Calculated Debye temperature, formation energy, Young's modulus and Poisson's ratio of crystals of space group C2 that contain tellurium

This table gives calculated Debye temperature, formation energy, Young's modulus and Poisson's ratio for 8 crystals of space group C2 that contain tellurium. The calculations used PBEsol and were run in the unnamed plane-wave code.

| crystal | elastic Debye temperature (K) | formation energy (eV/atom) | Young's modulus (GPa) | Poisson's ratio |
|---|---|---|---|---|
| Ga2Cu2TeS3 | 317.2 | -0.490 | 88.8 | 0.31 |
| Al2Ga2GeSb2Te | 271.6 | -0.132 | 74.3 | 0.26 |
| Ga2Cu2Te3S | 255.3 | -0.307 | 74.7 | 0.30 |
| Ga2CuAgTe2S2 | 237.7 | -0.348 | 61.7 | 0.34 |
| Be2Cd2Te3Se | 236.1 | -0.418 | 64.7 | 0.30 |
| Al2Ag2TeSe3 | 211.6 | -0.494 | 48.5 | 0.36 |
| Zn2Cd4Te3S3 | 205.1 | -0.496 | 49.4 | 0.34 |
| ZnCd2Te3 | 178.7 | -0.383 | 44.8 | 0.33 |

Where the formation energy is higher, the Poisson's ratio is usually lower. Ga2CuAgTe2S2 and Ga2Cu2TeS3 go against this. Ga2CuAgTe2S2 has the higher formation energy (-0.348 eV/atom against -0.490 eV/atom), yet its Poisson's ratio is higher (0.34 against 0.31). Averaged over the 4 crystals that contain gallium, the formation energy is -0.319 eV/atom. For the others it is -0.448 eV/atom.